### Zirconium-doped crystals compared by maximum gap near the Fermi level and substitution energy

This entry covers 9 zirconium-doped crystals. Their maximum gap near the Fermi level and substitution energy were calculated with PBE, using GPAW.

| crystal | crystal structure | defect | max. gap near the Fermi level (eV) | substitution energy (eV) |
|---|---|---|---|---|
| Na3ScCl6 | P2_1/c | Zr-doped, cell of 40 atoms | 3.89 | 2.0 |
| LaY2ScO6 | R3 | Zr-doped, cell of 30 atoms | 3.77 | 1.6 |
| Sc3In2N5 | C2/m | Zr-doped, cell of 30 atoms | 1.40 | 0.9 |
| NaNbO3 | R3c | Zr-doped, cell of 30 atoms | 2.84 | 0.7 |
| Ta2O5 | Cmmm | Zr-doped, cell of 28 atoms | 2.33 | 0.6 |
| TaNbO5 | Pm | Zr-doped, cell of 28 atoms | 2.13 | 0.0 |
| TaNbN2 | Imm2 | Zr-doped, cell of 36 atoms | 0.43 | -0.3 |
| NbFeSb | half-Heusler | Zr-doped, cell of 24 atoms | 0.43 | -0.3 |
| In2CdO4 | spinel | Zr-doped, cell of 28 atoms | 1.02 | -4.4 |

Crystals with a higher substitution energy mostly have a larger maximum gap near the Fermi level as well. The tendency has exceptions. Zr-doped Sc3In2N5 has a higher substitution energy than Zr-doped Ta2O5, at 0.9 eV against 0.6 eV. Yet its maximum gap near the Fermi level is smaller, at 1.40 eV against 2.33 eV. The 3 crystals that contain scandium have a mean maximum gap near the Fermi level of 3.02 eV. The others have a mean of 1.53 eV.